We calculated density of states near the Fermi level, volume per atom and lattice parameter c for 6 crystals of space group I4mm that contain silicon with LDA, using GPAW 26.7.0, and put the results in the table below.

```
crystal,DOS within 0.2 eV of the Fermi level (states/eV per atom),volume per atom (Å³),c (Å)
LaIrSi3,0.312,17.5,9.76
MoSiGe,0.126,13.8,7.96
LaNiPtSi2,0.432,16.7,9.74
LuNiPtSi2,0.404,15.2,10.03
VSiGe,0.411,13.1,7.91
WSiGe,0.156,13.9,7.96
```

There's a general trend here: the larger the volume per atom, the larger the lattice parameter c, more or less. One exception is LaIrSi3 against LuNiPtSi2: LaIrSi3 has the larger volume per atom (17.5 Å³ versus 15.2 Å³), but its lattice parameter c is smaller, 9.76 Å versus 10.03 Å. LaIrSi3 has the largest volume per atom here, 17.5 Å³. At the other end is VSiGe, with 13.1 Å³. Take the 3 crystals that contain germanium: mean volume per atom 13.6 Å³. The others: mean volume per atom 16.5 Å³.